This page lists the net spin moment per atom, formation energy, degree of spin polarisation near the Fermi level and Fermi velocity of 9 crystals that contain oxygen. I calculated all values with PBE in VASP.

```
crystal,net moment per atom (μB),formation energy (eV/atom),degree of spin polarisation (%),mean Fermi velocity (×10⁵ m/s)
FeCuTeO (P3m1),1.008,-0.29,62.2,2.68
FeCuSeO (P3m1),1.075,-0.41,52.0,2.17
FeNiO2 (P4/mmm),1.500,-0.70,91.8,1.22
ZnCoO2 (R-3m),0.750,-0.92,99.8,1.20
MnCdO2 (R3m),1.220,-1.15,66.3,2.48
CaFeSO (Pmmm),0.789,-1.32,71.2,3.31
CaMnSO (Pmmm),0.973,-1.48,39.5,3.61
LiMnO2 (R3m),0.996,-1.74,81.3,1.42
LiEuO2 (R-3m),1.500,-2.45,100.0,0.83
```

Fermi velocity ranges from 0.83 ×10⁵ m/s for LiEuO2 up to 3.61 ×10⁵ m/s for CaMnSO. Sorting by Fermi velocity puts the crystals roughly, but not exactly, in order of falling degree of spin polarisation near the Fermi level. One exception is CaFeSO: its Fermi velocity is higher than that of FeCuSeO (3.31 ×10⁵ m/s against 2.17 ×10⁵ m/s), yet its degree of spin polarisation near the Fermi level is higher (71.2 % against 52.0 %).